Computed formation energy, bulk modulus and Young's modulus for a set of crystals of space group Imm2 that contain phosphorus

Here we look at 15 crystals of space group Imm2 that contain phosphorus. Their formation energy, bulk modulus and Young's modulus, as listed below, are results of calculations with PBE, performed in VASP.

```
crystal    formation energy (eV/atom)  bulk modulus (GPa)  Young's modulus (GPa)
B3PN2                           -0.51               259.9                    561
Ta2AsP                          -0.73               189.9                    268
TiMoP2                          -0.93               177.8                    262
Nb2AsP                          -0.86               175.1                    254
AlGa2P2N                        -0.42                98.6                    148
Al5P4N                          -0.65                92.1                    133
Al2GaP3                         -0.56                80.7                    121
AlGa2AsP2                       -0.45                73.0                    115
Al2GaAsP2                       -0.52                75.4                    114
Ga5SbP4                         -0.33                67.8                    111
Al3As2P                         -0.53                72.3                    106
Ga3In2P5                        -0.33                68.2                    103
GaIn2As2P                       -0.26                55.4                     77
In3AsP2                         -0.23                55.0                     74
In3SbAsP                        -0.17                46.7                     61
```

The Young's modulus ranges from 61 GPa for In3SbAsP to 561 GPa for B3PN2. When we compare bulk modulus and Young's modulus, we find that the two tend to rise together: a higher bulk modulus mostly goes with a higher Young's modulus. The tendency does not hold for every pair. Compare Al2GaAsP2 and AlGa2AsP2: Al2GaAsP2 has the higher bulk modulus (75.4 GPa against 73.0 GPa), while its Young's modulus is lower (114 GPa against 115 GPa). The 3 crystals that contain nitrogen have a mean Young's modulus of 281 GPa, while the others have a mean of 139 GPa. It should be kept in mind that such calculations cannot show whether every one of these crystals can be made, and some of them exist only on paper.